Below you'll find the electron affinity, ionisation energy, surface energy and band gap of 13 films that contain sulfur. Everything was calculated in CP2K 2026.2 at the LDA level.

```
crystal         crystal structure    film  electron affinity (eV)  ionisation energy (eV)  surface energy (J/m²)  band gap (eV)
Bi2SO2(100)                I4/mmm   7.6 Å                     3.8                   5.211                   0.69            1.4
AlTlSeS(11-20)                R3m   3.7 Å                     4.4                   5.897                   0.24            1.5
GeSnS2(010)                    Cm   5.9 Å                     4.0                   4.534                   0.51            0.5
PbSnS2(110)                P4/mmm  11.8 Å                     3.6                   4.478                   0.26            0.9
CdBiS2Cl(001)                Pnma   6.3 Å                     4.6                   5.634                   0.62            1.0
Al2CS(11-20)                  R3m   6.9 Å                     3.8                   4.816                   1.46            1.1
NaBiS2(11-20)                R-3m   6.1 Å                     4.3                   4.630                   0.82            0.3
Ga2S3(010)                     Cc   9.5 Å                     4.3                   6.077                   0.64            1.8
SnPbTeS(11-20)                R3m   4.3 Å                     3.8                   4.902                   0.30            1.1
Al2S3(0001)                  R-3c  10.9 Å                     5.8                   7.064                   0.39            1.2
Zn2SeS(11-20)                 R3m   5.8 Å                     3.8                   5.830                   0.60            2.0
PbS(001)                rock salt  17.5 Å                     3.8                   4.551                   0.33            0.8
BiSbTe2S(010)                  Pm  10.5 Å                     4.6                   5.042                   0.48            0.4
```

Roughly speaking, crystals with a higher ionisation energy tend to have a larger band gap too. One exception is NaBiS2(11-20) against PbSnS2(110): NaBiS2(11-20) has the higher ionisation energy (4.630 eV versus 4.478 eV), but its band gap is smaller, 0.3 eV versus 0.9 eV. Compare Al2S3(0001) with Zn2SeS(11-20) as well: Al2S3(0001) has a higher ionisation energy, 7.064 eV against 5.830 eV, and still its band gap of 1.2 eV is smaller than the 2.0 eV we get for Zn2SeS(11-20). Take the 3 crystals that contain tin: mean ionisation energy 4.638 eV. The others: mean ionisation energy 5.475 eV. The highest ionisation energy in the table belongs to Al2S3(0001), at 7.064 eV, and the lowest to PbSnS2(110), at 4.478 eV.